## Crystals of two elements: calculated formation energy and mean nearest-neighbour distance

We compute the formation energy and mean nearest-neighbour distance of 9 crystals of two elements with PBEsol, using VASP 6.6.1, and collect the results in the table below.

| crystal | structure | formation energy (eV/atom) | mean nearest-neighbour distance (Å) |
|---|---|---|---|
| Pb3C | P-4m2 | 0.8780 | 2.5370 |
| CdN2 | Pna2_1 | 0.6580 | 1.6766 |
| MnFe2 | Fmmm | 0.0544 | 2.3937 |
| MoSn2 | I4/mmm | 0.0404 | 2.8797 |
| Si7Ge | P3m1 | 0.0148 | 2.3582 |
| InAu5 | Pmm2 | −0.0341 | 2.8529 |
| PdSe | zinc blende | −0.0733 | 2.4274 |
| LiBi2 | Cmcm | −0.2035 | 3.2245 |
| Ni3P | P6_3/mmc | −0.3241 | 2.3930 |

The entries do not reveal a consistent dependence of the formation energy on the mean nearest-neighbour distance. The formation energy ranges from −0.3241 eV/atom for Ni3P to 0.8780 eV/atom for Pb3C.